**Worked example with crystals that contain tin: mean nearest-neighbour distance and band gap**

Below you will find 12 crystals that contain tin. Their mean nearest-neighbour distance and band gap were calculated with r2SCAN+D3(BJ), and the unnamed code was the program used. Only the mean atomic mass is not calculated here. It is simply derived from the formula of each crystal.

```
crystal          structure  mean atomic mass (u)  mean nearest-neighbour distance (Å)  band gap (eV)
Sn3Se5S                 Cm                    87                               2.6638          1.033
Pt2Sn3S10             C2/m                    71                               2.4661          1.560
CdSn5O6               Pmm2                    67                               2.1682          0.000
KSn2BiO6              C2/m                    58                               2.0781          2.419
ZnSnO2                C2/m                    54                               2.0918          0.000
Sr2SnO4               Cmce                    51                               2.1472          3.760
VSnS4                 C2/m                    50                               2.4309          0.000
Mg2SnS3              P-3m1                    44                               2.6578          1.188
MgSnO2                Imma                    44                               2.0398          2.018
SiSn3O8               C2/m                    43                               1.8930          2.230
Si4SnC5                R3m                    29                               1.8944          1.090
SnH22C16Br6N2F2        P-1                    18                               1.3255          2.507
```

The largest mean nearest-neighbour distance belongs to Sn3Se5S, at 2.6638 Å. At the other end sits SnH22C16Br6N2F2, whose mean nearest-neighbour distance of 1.3255 Å is the smallest in the table. Next, compare mean nearest-neighbour distance and mean atomic mass. In this table, a larger mean nearest-neighbour distance usually goes along with a higher mean atomic mass. Exceptions do occur, such as Mg2SnS3 compared with KSn2BiO6. With 2.6578 Å against 2.0781 Å, Mg2SnS3 has the larger mean nearest-neighbour distance, but its mean atomic mass (44 u) is lower than that of KSn2BiO6 (58 u). Two crystals, Sn3Se5S and Mg2SnS3, have nearly equal mean nearest-neighbour distance (2.6638 Å, 2.6578 Å). Their mean atomic mass, on the other hand, is clearly different: 87 u compared with 44 u.